# Longitudinal speed of sound, volume per atom and static permittivity for a set of crystals that contain sodium

Here we look at 7 crystals that contain sodium. For each one, the longitudinal speed of sound, volume per atom and static permittivity were calculated with PBE, using Quantum ESPRESSO.

| crystal | structure | longitudinal speed of sound (km/s) | volume per atom (Å³) | static relative permittivity |
|---|---|---|---|---|
| NaSiGeN3 | Cm | 8.551 | 11.673 | 9.45 |
| NaLiSi2Ge2N6 | Cm | 8.402 | 11.316 | 10.15 |
| KNaNbSbO6 | F-43m | 7.967 | 12.720 | 36.90 |
| NaScF4 | R-3m | 5.628 | 12.697 | 18.12 |
| NaHF2 | R-3m | 4.746 | 12.588 | 4.69 |
| Na2BrCl | P4/mmm | 3.791 | 25.480 | 7.95 |
| NaLi3I4 | Pm-3m | 2.909 | 29.434 | 55.16 |

The highest longitudinal speed of sound in this table is that of NaSiGeN3, 8.551 km/s, while the lowest is that of NaLi3I4, 2.909 km/s. The longitudinal speed of sound and the volume per atom tend to move in opposite directions in this table, although not without exception. Compare KNaNbSbO6 with NaHF2. Although KNaNbSbO6 has the higher longitudinal speed of sound of the two (7.967 km/s and 4.746 km/s), its volume per atom of 12.720 Å³ is larger than the 12.588 Å³ of NaHF2.